**A table of defect formation energy, density of states near the Fermi level and maximum shift of a host atom for point defects in crystals that contain hafnium**

We used the unnamed code with r2SCAN to calculate the defect formation energy, density of states near the Fermi level and maximum shift of a host atom of 6 point defects in crystals that contain hafnium, and the table summarizes what came out.

\begin{tabular}{lrrrrr}
\hline
crystal & crystal structure & defect & defect formation energy (eV) & DOS within 0.4 eV of the Fermi level (states/eV per atom) & max. shift of a host atom (Å) \\
\hline
Hf3TiN4 & C2/m & Hf vacancy (site 3 of 4), cell of 47 atoms & 2.1 & 0.3 & 0.146 \\
ZrHfN2 & P-6m2 & Zr vacancy, cell of 47 atoms & 3.9 & 0.2 & 0.081 \\
Hf2Ti2C3N & R-3m & Ti vacancy, cell of 31 atoms & 7.0 & 0.2 & 0.140 \\
ZrHfV4 & F-43m & Zr-on-V antisite, cell of 24 atoms & 0.5 & 1.7 & 0.193 \\
HfMo2 & cubic Laves & Mo vacancy, cell of 23 atoms & 3.3 & 0.7 & 0.120 \\
HfN & NiAs type & C interstitial, cell of 37 atoms & 4.6 & 0.2 & 0.752 \\
\hline
\end{tabular}

There is a general tendency for the density of states near the Fermi level to be lower where the defect formation energy is higher. A counterexample is the Mo vacancy in HfMo2, whose defect formation energy (3.3 eV) is higher than that of the Hf vacancy in Hf3TiN4 (2.1 eV) but whose density of states near the Fermi level (0.7 states/eV per atom) is higher than the value for the Hf vacancy in Hf3TiN4 (0.3 states/eV per atom).

The defect energies refer to neutral defects, with atoms exchanged with the pure elements.